This table brings together 8 crystals that contain zinc and reports their transverse speed of sound and Young's modulus, which we compute with MACE-MPA-0 in MACE.

```
crystal         structure  transverse speed of sound (km/s)  Young's modulus (GPa)
Mg4ZnHg3Te6Se2         Cm                             1.639                     38
SrHfZnCd3Sb4           Pm                             1.402                     38
K4ZnCd3O6              P1                             2.139                     51
ZnBeSn2As4          I-42m                             2.334                     74
Mg2ZnHg3O6           C2/m                             1.869                     76
MgZnBi4O12             Pm                             2.510                    116
MgTaZnRe            F-43m                             2.004                    131
MgZnGe2O6              Cm                             3.416                    143
```

Of the crystals in the table, 5 contain magnesium. Their mean Young's modulus is 101 GPa, against 54 GPa for the remainder. As a rule, the crystals with the higher Young's modulus also show the higher transverse speed of sound. Compare Mg2ZnHg3O6 with K4ZnCd3O6: the Young's modulus of Mg2ZnHg3O6, 76 GPa, exceeds that of K4ZnCd3O6, 51 GPa, yet the transverse speed of sound of Mg2ZnHg3O6, 1.869 km/s, is lower than the 2.139 km/s of K4ZnCd3O6.